Point defects in crystals that contain nitrogen: change in volume per atom and distance to the site's neighbours

Listed: 13 point defects in crystals that contain nitrogen, with their change in volume per atom and distance to the site's neighbours from PET-OMat-S calculations in UPET 0.3.1.

```
crystal   crystal structure                      defect  change in volume (%)  mean distance to neighbours (Å)
Si3N4                 I-43d                    8.33% In                  4.96                           2.0846
B3PN2                    Cm   S-doped, cell of 36 atoms                  4.10                           1.9128
Cu3N              ReO3 type                    11.1% Si                  3.69                           2.2212
ZnGeN2                  R3m  Sb-doped, cell of 28 atoms                  3.16                           2.1544
ZnSiN2                  R3m   O-doped, cell of 28 atoms                  1.94                           2.0739
AlGa5N6                  R3                     8.33% O                  0.86                           2.0408
ScN               rock salt   C-doped, cell of 32 atoms                  0.71                           2.2754
WMoN2                  P3m1   C-doped, cell of 36 atoms                  0.36                           2.0633
WN                 wurtzite                      25% Ti                  0.31                           1.9293
Ti2NbCN2              P-3m1                    11.1% Ta                  0.09                           2.1603
AlB5N6                   R3   O-doped, cell of 48 atoms                 -0.16                           1.6654
In3AsN2              P6_3mc                    16.7% Si                 -0.66                           2.5763
Nb2W2CN3                 Pm  Mn-doped, cell of 24 atoms                 -0.93                           2.2529
```

The distance to the site's neighbours does not follow the change in volume per atom in any clear way. Si3N4 with 8.33% In has the largest change in volume per atom in the table, 4.96 %, and Mn-doped Nb2W2CN3 the smallest, -0.93 %. For the 3 crystals that contain tungsten, the change in volume per atom averages -0.09 %. For the remaining crystals it averages 1.87 %.